Calculated distance to the site's neighbours and maximum gap near the Fermi level of point defects in crystals that contain silicon

The table below gathers 13 point defects in crystals that contain silicon and gives their distance to the site's neighbours and maximum gap near the Fermi level, all calculated with PBE in VASP 6.6.1.

```
crystal     crystal structure                                                                defect  mean distance to neighbours (Å)  max. gap near the Fermi level (eV)
Ti2Pt2SiGe                R3m  Zr-doped, −0.8% biaxial strain in the (0001) plane, cell of 24 atoms                           2.8559                                0.83
Si4Ge                    Imma                                            In-doped, cell of 30 atoms                           2.5555                                0.30
HfSiC2                     Cm                                                                10% Sc                           2.1568                                0.76
Si3N4                  P6_3/m                                            Bi-doped, cell of 28 atoms                           2.1285                                1.69
TiSiC2                 P6_3mc                                                              12.5% Sb                           2.1275                                1.02
Si3Ge3N8                 Imm2                                            In-doped, cell of 28 atoms                           2.0816                                2.26
Si2GeSnO8                Pmmm                                            In-doped, cell of 48 atoms                           2.0667                                1.90
HfSi2SnO8               I-4m2                                                                25% In                           2.0146                                2.09
Si3SnO8                  C2/m                                                               4.17% N                           1.9139                                1.71
Si5GeN8                    Pm                                                               6.25% O                           1.8861                                2.45
SiC                    P6_3mc   P-doped, +1.2% biaxial strain in the (0001) plane, cell of 32 atoms                           1.8586                                1.77
MgSiN2                 Pna2_1                                                               6.25% O                           1.8259                                3.47
SiO2                   P3_121                                                               16.7% B                           1.4636                                5.36
```

In most cases, the crystals with the larger distance to the site's neighbours turn out to be the ones with the smaller maximum gap near the Fermi level. The trend does not always hold. In-doped Si3Ge3N8 has a larger distance to the site's neighbours than Si3SnO8 with 4.17% N (2.0816 Å against 1.9139 Å), yet its maximum gap near the Fermi level is larger: 2.26 eV compared with 1.71 eV. Likewise, the distance to the site's neighbours of HfSi2SnO8 with 25% In is larger than that of P-doped SiC, 2.0146 Å against 1.8586 Å, and still its maximum gap near the Fermi level is larger, with 2.09 eV for HfSi2SnO8 with 25% In compared with 1.77 eV for P-doped SiC. At one end of the range stands Zr-doped Ti2Pt2SiGe, whose distance to the site's neighbours of 2.8559 Å is the largest here. At the other end is SiO2 with 16.7% B, with 1.4636 Å. Averaged over the 5 crystals that contain germanium, the distance to the site's neighbours comes to 2.2892 Å. The remaining crystals average 1.9362 Å.